With PBEsol in the unnamed plane-wave code, the maximum zone-centre phonon frequency without LO shift, mean nearest-neighbour distance and density were calculated for 9 crystals of two elements, and the table collects the results. No calculation is needed for the mean atomic mass, which follows from the formula.

```
crystal   structure  mean atomic mass (u)  max. phonon at Γ, no LO shift (cm⁻¹)  mean nearest-neighbour distance (Å)  density (g/cm³)
Si3N4         Fd-3m                  20.0                                953.92                                1.806             4.01
Ni2Cu7        P-31m                  62.5                                255.49                                2.491             9.39
Ge3Pb          P3m1                 106.3                                261.22                                2.547             6.55
MgBr2        rutile                  61.4                                278.07                                2.637             3.87
BeTe3       P-42_1m                  98.0                                334.37                                2.660             5.60
NbCu      CsCl type                  78.2                                158.80                                2.675             8.82
PdIr3    Cu3Au type                 170.8                                216.80                                2.715            20.03
In4Cu3       I4/mmm                  92.8                                201.16                                2.741             8.22
Ta6Nb           R-3                 168.4                                167.71                                2.828            15.84
```

Crystals with a higher maximum zone-centre phonon frequency without LO shift tend to have a smaller mean nearest-neighbour distance. The tendency does not hold for BeTe3 and Ni2Cu7: the maximum zone-centre phonon frequency without LO shift of BeTe3 is higher (334.37 cm⁻¹ against 255.49 cm⁻¹), but its mean nearest-neighbour distance, 2.660 Å, is larger than that of Ni2Cu7, 2.491 Å.

Also contrary to the tendency, In4Cu3 has a higher maximum zone-centre phonon frequency without LO shift than NbCu, 201.16 cm⁻¹ compared with 158.80 cm⁻¹, while its mean nearest-neighbour distance, at 2.741 Å, is larger than the 2.675 Å found for NbCu. The mean nearest-neighbour distance ranges from 1.806 Å for Si3N4 to 2.828 Å for Ta6Nb.